For 8 point defects in crystals that contain molybdenum, the table shows the change in volume per atom and distance to the site's neighbours. These were obtained from r2SCAN+D3(BJ) calculations in GPAW.

| crystal | crystal structure | defect | change in volume (%) | mean distance to neighbours (Å) |
|---|---|---|---|---|
| Mo2TeSe2S | P3m1 | Sb-doped, cell of 36 atoms | -0.318 | 2.7582 |
| MoTeSe | Pmn2_1 | 25% As | -5.143 | 2.5231 |
| WMoTeSe3 | P-3m1 | 25% In | 2.381 | 2.8607 |
| MoSeS | P-3m1 | As-doped, cell of 36 atoms | -0.547 | 2.5132 |
| ZrMoS4 | P-6m2 | Br-doped, cell of 24 atoms | 1.444 | 2.6421 |
| Mo2TeSeS2 | P3m1 | Bi-doped, cell of 24 atoms | 0.118 | 2.8663 |
| WMoSe2S2 | P3m1 | 25% Sb | 1.658 | 2.8698 |
| Mo2Se3S | P3m1 | As-doped, cell of 24 atoms | -1.022 | 2.5039 |

The distance to the site's neighbours is largest for WMoSe2S2 with 25% Sb, with 2.8698 Å. It is smallest for As-doped Mo2Se3S, with 2.5039 Å. Most crystals with a larger distance to the site's neighbours also have a larger change in volume per atom. The rule is not strict. The tendency fails for Sb-doped Mo2TeSe2S and Br-doped ZrMoS4. Of the two, Sb-doped Mo2TeSe2S has the larger distance to the site's neighbours, with 2.7582 Å against 2.6421 Å. But the change in volume per atom of Sb-doped Mo2TeSe2S is smaller: -0.318 % against 1.444 %. For MoTeSe with 25% As and As-doped MoSeS, the distance to the site's neighbours is nearly the same, 2.5231 Å against 2.5132 Å. The change in volume per atom differs clearly, -5.143 % against -0.547 %.